**Computed values for films with (10-11) faces: mean nearest-neighbour distance, density of states near the Fermi level and work function**

The following table gives calculated values for 9 films with (10-11) faces: the mean nearest-neighbour distance, density of states near the Fermi level and work function, obtained with r2SCAN in VASP 6.6.1.

\begin{tabular}{lrrrrr}
\hline
crystal & crystal structure & film & mean nearest-neighbour distance (Å) & DOS within 0.2 eV of the Fermi level (states/eV per atom) & work function (eV) \\
\hline
Ba2N(10-11) & R-3m & 10.1 Å & 2.6467 & 0.459 & 2.01 \\
Y2C(10-11) & R-3m & 15.2 Å & 2.4255 & 0.790 & 2.84 \\
BaSi2(10-11) & P6/mmm & 8.7 Å & 2.7208 & 0.372 & 3.04 \\
LaAu2(10-11) & P6/mmm & 13.5 Å & 2.8837 & 0.791 & 3.23 \\
HfVB4(10-11) & – & 8 Å, Hf at the surface & 1.8861 & 0.305 & 3.69 \\
Al(10-11) & R-3m & 17.5 Å & 2.5969 & 0.245 & 4.25 \\
TiVB4(10-11) & – & 8 Å, Ti at the surface & 1.8785 & 0.267 & 4.36 \\
Ag(10-11) & R-3m & 7.4 Å & 2.8551 & 0.271 & 4.39 \\
VB2(10-11) & – & 8 Å, V at the surface & 1.8714 & 0.333 & 4.60 \\
\hline
\end{tabular}

As a tendency, a larger work function goes with a lower density of states near the Fermi level. A few crystals may depart from it. Compare VB2(10-11) with Al(10-11): the work function is larger for VB2(10-11) (4.60 eV) than for Al(10-11) (4.25 eV), while the density of states near the Fermi level of VB2(10-11) (0.333 states/eV per atom) is higher than that of Al(10-11) (0.245 states/eV per atom). This is an exception to the tendency. Another case is LaAu2(10-11) against Ba2N(10-11). With 3.23 eV, LaAu2(10-11) has a larger work function than Ba2N(10-11), which has 2.01 eV. Even so, the density of states near the Fermi level of LaAu2(10-11), 0.791 states/eV per atom, is higher than that of Ba2N(10-11), 0.459 states/eV per atom. The density of states near the Fermi level ranges from 0.245 states/eV per atom for Al(10-11) to 0.791 states/eV per atom for LaAu2(10-11).